Here are 9 films that contain chlorine together with their surface energy and mean nearest-neighbour distance. These values are calculated, not measured: the method is PET-OMAD-S, and the program is UPET.

```
crystal         crystal structure    film  surface energy (J/m²)  mean nearest-neighbour distance (Å)
Os2P2NCl(010)                  Pc  16.8 Å                   0.42                                2.062
RbCl(001)               rock salt  16.4 Å                   0.11                                3.248
Li3ICl2(110)               I4/mmm  11.0 Å                   0.03                                2.508
Ga2AsCl(100)               Pmn2_1   4.0 Å                   0.23                                2.405
SrCl2(010)                   Pnnm  10.0 Å                   0.25                                2.819
Na2BrCl(110)               P4/mmm   5.8 Å                   0.14                                2.811
K2Na3Cl5(100)              I4/mmm   6.3 Å                   0.28                                2.828
Cu2AgCl3(100)               I-4m2   7.5 Å                   0.03                                2.275
CsRbCl2(10-10)              P-3m1  16.0 Å                   0.15                                3.248
```

Comparing mean nearest-neighbour distance with surface energy, we find no clear relation between the two in this table.